## Table of formation energy and volume per atom for crystals that contain nickel

Here are 10 crystals that contain nickel with their formation energy and volume per atom. The values were calculated with PBE, using VASP 6.6.1. I should add that the mean atomic mass was not calculated in the runs. You get it from the formula alone.

| crystal | mean atomic mass (u) | formation energy (eV/atom) | volume per atom (Å³) |
|---|---|---|---|
| Pr3NiRu (P6_3/m) | 116.5 | −0.128 | 26.2 |
| Ba3Ni4Pb4 (I-43m) | 134.1 | −0.185 | 25.8 |
| Dy5Ni2Sb (I4/mcm) | 131.5 | −0.544 | 24.2 |
| Tm5Tl2Ni2 (Pbam) | 152.3 | −0.356 | 23.4 |
| NiSnSe (P2_13) | 85.5 | −0.338 | 19.0 |
| Ni3CuAg3AuSn4 (P2/m) | 102.9 | −0.010 | 18.0 |
| La2Ni12As7 (P-6) | 71.7 | −0.532 | 14.4 |
| Ni3Pt5Si3Ge (Pm) | 109.0 | −0.502 | 14.3 |
| Co3Ni2Si10 (C2/m) | 38.3 | −0.455 | 12.9 |
| Co2Ni2CuPd (P3m1) | 67.5 | 0.082 | 12.0 |

Of the crystals in the table, Pr3NiRu has the largest volume per atom (26.2 Å³) and Co2Ni2CuPd the smallest volume per atom (12.0 Å³). On the whole, the mean atomic mass goes up with the volume per atom: where the volume per atom is larger, the mean atomic mass is mostly higher too. Compare Pr3NiRu with Tm5Tl2Ni2: the volume per atom is 26.2 Å³ for Pr3NiRu and 23.4 Å³ for Tm5Tl2Ni2, so Pr3NiRu has the larger volume per atom. Even so, its mean atomic mass of 116.5 u is lower than the 152.3 u of Tm5Tl2Ni2.